Calculated band gaps of crystals of space group P3m1

For 7 crystals of space group P3m1 I calculated the band gaps with PBE+D3, running the calculations in Quantum ESPRESSO. The table lists the results. I took the crystal structures as relaxed with r2SCAN and did not relax them again. The mean atomic mass is not a result of the calculations. It follows directly from each formula. The band gaps here come from PBE+D3, and they are usually smaller than what is measured.

| crystal | mean atomic mass (u) | band gap (eV) |
|---|---|---|
| Zn3Hg3Te5Se | 126.2 | 0.000 |
| Si7PbC8 | 31.2 | 0.150 |
| ZnS | 48.7 | 2.159 |
| Cd3Hg3SeS5 | 98.2 | 0.000 |
| ZnTe | 96.5 | 1.250 |
| ZnSe | 72.2 | 1.296 |
| Si7GeC8 | 22.8 | 1.877 |

The band gap falls at each step along ZnS 2.159 eV, ZnSe 1.296 eV, ZnTe 1.250 eV, where one element moves down its group. The band gap and the mean atomic mass tend to run against each other: where the band gap is larger, the mean atomic mass is mostly lower. ZnSe has a larger band gap than Si7PbC8 (1.296 eV against 0.150 eV), yet its mean atomic mass is higher (72.2 u against 31.2 u). Averaged over the 3 crystals that contain selenium, the band gap is 0.432 eV. For the rest it is 1.359 eV.